**Crystals of four elements and their calculated density, volume per atom and formation energy**

For 11 crystals of four elements, the table reports density, volume per atom and formation energy as obtained from calculations with PET-OMat-S. These calculations were carried out in UPET. The mean atomic mass is included for reference. It is obtained from the formula rather than computed.

| crystal | density (g/cm³) | volume per atom (Å³) | mean atomic mass (u) | formation energy (eV/atom) |
|---|---|---|---|---|
| HgPdPtTe3 (C2/m) | 9.6 | 25.531 | 147 | -0.355 |
| Pb8Te4SeS3 (R-3m) | 7.7 | 31.456 | 146 | -0.467 |
| Al3In5Sb6P2 (Pm) | 4.8 | 31.209 | 90 | -0.147 |
| ZnSnSbP (Pmm2) | 5.0 | 27.784 | 84 | -0.076 |
| CoCuSbAs (P3m1) | 7.9 | 16.671 | 80 | -0.072 |
| MgZnHg2S4 (P3m1) | 5.3 | 24.205 | 77 | -0.595 |
| CrIn2FeCu4 (R-3m) | 8.4 | 14.649 | 74 | 0.184 |
| AlGa4In3P8 (Pm) | 4.1 | 22.832 | 56 | -0.358 |
| CaMnSeS (R3m) | 3.9 | 21.692 | 52 | -1.232 |
| Y2Sc4GaN7 (R3m) | 5.1 | 12.170 | 38 | -1.587 |
| ScAl3Ga2N6 (C2/m) | 5.1 | 9.415 | 29 | -0.936 |

The volume per atom ranges from 9.415 Å³ for ScAl3Ga2N6 to 31.456 Å³ for Pb8Te4SeS3. In most cases, a larger volume per atom goes with a higher mean atomic mass.

The trend does not hold for Al3In5Sb6P2 relative to HgPdPtTe3. The volume per atom is larger for Al3In5Sb6P2 (31.209 Å³) than for HgPdPtTe3 (25.531 Å³). The mean atomic mass of Al3In5Sb6P2 (90 u) is nonetheless lower than that of HgPdPtTe3 (147 u). The tendency also fails for AlGa4In3P8 and CoCuSbAs. Of the two, AlGa4In3P8 has the larger volume per atom, at 22.832 Å³, while CoCuSbAs has 16.671 Å³. The mean atomic mass of AlGa4In3P8, at 56 u, is lower than that of CoCuSbAs, at 80 u. The 3 crystals that contain gallium have a mean volume per atom of 14.806 Å³. The remaining crystals average 24.150 Å³.